None of the values in this table are measured. The minimum direct gap and ionisation energy of these 8 films that contain sulfur come from PBEsol calculations carried out in CP2K.

```
crystal             crystal structure                     film  minimum direct gap (eV)  ionisation energy (eV)
BaSn2PbS4(010)                   C2/m                    8.4 Å                     1.51                   4.023
Pb2SeS(100)                    Pmn2_1                    6.4 Å                     0.96                   4.440
PbS(110)                    rock salt                    8.5 Å                     1.29                   4.501
Sr3Pb2S5(001)                       –  15 Å, Pb at the surface                     1.31                   4.526
Cd2Pb3Te2S3(11-20)                R3m                    4.2 Å                     1.76                   4.930
Zn4Te2SeS(11-20)                 P3m1                    8.2 Å                     1.92                   5.410
ZnS(11-20)                        R3m                    7.6 Å                     2.58                   6.158
Hf3S2O4(100)                        –    8 Å, S at the surface                     1.53                   6.603
```

The largest minimum direct gap in the table belongs to ZnS(11-20), at 2.58 eV, and the smallest to Pb2SeS(100), at 0.96 eV. A larger minimum direct gap usually goes with a higher ionisation energy in this table. This is a tendency, and it has exceptions. A counterexample is BaSn2PbS4(010), which has a larger minimum direct gap than PbS(110) (1.51 eV against 1.29 eV) and still an ionisation energy that is lower (4.023 eV against 4.501 eV). Look also at Zn4Te2SeS(11-20) and Hf3S2O4(100). The minimum direct gap is larger for Zn4Te2SeS(11-20), with 1.92 eV against 1.53 eV for Hf3S2O4(100). The ionisation energy of Zn4Te2SeS(11-20), however, is lower: 5.410 eV for Zn4Te2SeS(11-20) against 6.603 eV for Hf3S2O4(100). If we split the table, the 5 crystals that contain lead average 1.37 eV in minimum direct gap, and the rest average 2.01 eV.